**Volume per atom, band gap and density of states near the Fermi level calculated for crystals that contain yttrium**

The table below gives the volume per atom, band gap and density of states near the Fermi level of 10 crystals that contain yttrium. All values were obtained from PBE calculations carried out in VASP.

| crystal | structure | volume per atom (Å³) | band gap (eV) | DOS within 0.2 eV of the Fermi level (states/eV per atom) |
|---|---|---|---|---|
| CaY6Ag | P-6m2 | 30.948 | 0.000 | 1.9 |
| LiY6In | P-6m2 | 29.301 | 0.000 | 1.5 |
| YHf2V | Pmm2 | 22.413 | 0.000 | 1.1 |
| YCo2Pb2 | I4/mmm | 21.265 | 0.000 | 0.8 |
| YFe2B2 | I4/mmm | 12.278 | 0.000 | 0.7 |
| YCu | Pnma | 21.778 | 0.000 | 0.7 |
| YOs2ReSi2 | Cmmm | 16.553 | 0.000 | 0.7 |
| YMn2Ge2C | P4/mmm | 13.954 | 0.000 | 0.6 |
| YCoGe5 | P4/mmm | 18.112 | 0.000 | 0.6 |
| Y2TiAlO6 | P4/mmm | 11.033 | 0.000 | 0.3 |

Broadly speaking, the density of states near the Fermi level follows the volume per atom: where one is larger, the other is usually higher. The comparison of YCoGe5 with YFe2B2 runs counter to this trend. Although YCoGe5 has the larger volume per atom of the two (18.112 Å³ against 12.278 Å³), its density of states near the Fermi level is lower (0.6 states/eV per atom against 0.7 states/eV per atom). Values of the volume per atom range from 11.033 Å³ for Y2TiAlO6 to 30.948 Å³ for CaY6Ag.